Crystals that contain tellurium: maximum zone-centre phonon frequency without LO shift, shear modulus and mean nearest-neighbour distance

For 12 crystals that contain tellurium, the maximum zone-centre phonon frequency without LO shift, shear modulus and mean nearest-neighbour distance were calculated with PET-OMAD-S, using UPET, and the results are collected in the following table.

| crystal | structure | max. phonon at Γ, no LO shift (cm⁻¹) | shear modulus (GPa) | mean nearest-neighbour distance (Å) |
|---|---|---|---|---|
| Mg2CdHgTe4 | P3m1 | 259.02 | 11.50 | 2.80 |
| ZnCdHgTe3 | Imm2 | 174.29 | 15.56 | 2.73 |
| AlTlHgTe4 | I-4 | 313.30 | 13.65 | 2.70 |
| Mg3CdTeS3 | P3m1 | 362.35 | 14.94 | 2.50 |
| Mg2ZnCd2Te5 | R3m | 272.20 | 13.05 | 2.74 |
| B2Te5 | I4/m | 628.89 | 27.56 | 2.39 |
| GaAgTeSe | P3m1 | 170.75 | 13.16 | 2.75 |
| Hg5Te4Se | I4/mmm | 139.40 | 16.52 | 2.90 |
| ZrSn3Te8 | R-3m | 181.76 | 11.34 | 2.91 |
| Zn2Pb2TeSe3 | Pm | 209.26 | 15.85 | 2.57 |
| ScSbTe2S | Cm | 273.99 | 16.10 | 2.74 |
| GaCuTeS | I2_12_12_1 | 295.38 | 27.56 | 2.37 |

Of the crystals listed, ZrSn3Te8 has the largest mean nearest-neighbour distance, at 2.91 Å, and GaCuTeS the smallest mean nearest-neighbour distance, at 2.37 Å. In general, the maximum zone-centre phonon frequency without LO shift decreases as the mean nearest-neighbour distance increases, although the correspondence is not strict. Mg2CdHgTe4 departs from this tendency. Its mean nearest-neighbour distance is larger than that of ZnCdHgTe3 (2.80 Å against 2.73 Å), yet its maximum zone-centre phonon frequency without LO shift is higher (259.02 cm⁻¹ against 174.29 cm⁻¹). A similar exception is presented by ScSbTe2S and Zn2Pb2TeSe3. Of the two, ScSbTe2S has the larger mean nearest-neighbour distance (2.74 Å and 2.57 Å, respectively), while its maximum zone-centre phonon frequency without LO shift of 273.99 cm⁻¹ is nonetheless higher than the value of 209.26 cm⁻¹ obtained for Zn2Pb2TeSe3.